Calculated maximum zone-centre phonon frequency without LO shift, Debye temperature and Poisson's ratio for crystals of three elements

The table below lists the maximum zone-centre phonon frequency without LO shift, Debye temperature and Poisson's ratio of 10 crystals of three elements, all calculated with PET-OMAD-S+D3(BJ) in UPET.

| crystal | max. phonon at Γ, no LO shift (cm⁻¹) | elastic Debye temperature (K) | Poisson's ratio |
|---|---|---|---|
| YSc2N3 (I4/mmm) | 617.25 | 787 | 0.1849 |
| YSc4N5 (Immm) | 660.71 | 834 | 0.1852 |
| Si3Ge3N8 (R-3m) | 922.90 | 975 | 0.1928 |
| Sc6AlN7 (R-3m) | 692.06 | 925 | 0.1965 |
| MgSnN2 (R3m) | 673.44 | 459 | 0.3066 |
| Zn3Te2Se (Imm2) | 228.25 | 233 | 0.3163 |
| ZnCdTe2 (P3m1) | 189.22 | 185 | 0.3372 |
| ScIn2N3 (Cmc2_1) | 605.56 | 366 | 0.3660 |
| Mg3Te2Se (P3m1) | 310.62 | 171 | 0.3917 |
| YGaN2 (Pmc2_1) | 679.71 | 333 | 0.3943 |

Crystals with a higher Debye temperature tend to have a higher maximum zone-centre phonon frequency without LO shift as well, though the trend is not strict. This does not hold for YSc2N3 and YGaN2: the Debye temperature of YSc2N3 is higher (787 K compared with 333 K), but its maximum zone-centre phonon frequency without LO shift is lower, 617.25 cm⁻¹ against 679.71 cm⁻¹. Looking at the maximum zone-centre phonon frequency without LO shift, the extremes are Si3Ge3N8 at 922.90 cm⁻¹ and ZnCdTe2 at 189.22 cm⁻¹. Averaged over the 3 entries that contain tellurium, the maximum zone-centre phonon frequency without LO shift is 242.70 cm⁻¹, while the remaining crystals average 693.09 cm⁻¹.